### Lattice parameter b and lattice parameter a for a set of crystals of space group Pmm2 that contain iodine

For this part of the work we calculated the lattice parameter b and lattice parameter a of 8 crystals of space group Pmm2 that contain iodine, using PBE+D3(BJ) as implemented in Quantum ESPRESSO, and the results are collected in the table below.

```json
[
  {"crystal": "SrCdAsI", "b (Å)": 5.234, "a (Å)": 4.6679},
  {"crystal": "MgPbI2Br2", "b (Å)": 4.628, "a (Å)": 4.3360},
  {"crystal": "LiAuICl", "b (Å)": 4.642, "a (Å)": 4.3188},
  {"crystal": "SrPbPI", "b (Å)": 4.818, "a (Å)": 4.2452},
  {"crystal": "MgCdI2Br2", "b (Å)": 4.234, "a (Å)": 4.2252},
  {"crystal": "CuAuICl", "b (Å)": 4.222, "a (Å)": 4.1790},
  {"crystal": "ZnCdI2Br2", "b (Å)": 4.146, "a (Å)": 4.1102},
  {"crystal": "MgZnI2Br2", "b (Å)": 4.098, "a (Å)": 4.0667}
]
```

In most cases, the crystals whose lattice parameter a is larger are also those whose lattice parameter b is larger. Against this trend, MgPbI2Br2 combines a larger lattice parameter a than SrPbPI (4.3360 Å versus 4.2452 Å) with a lattice parameter b that is smaller (4.628 Å versus 4.818 Å).

Calculations of this kind do not show whether all of these crystals can actually be made, and some of them exist only on paper.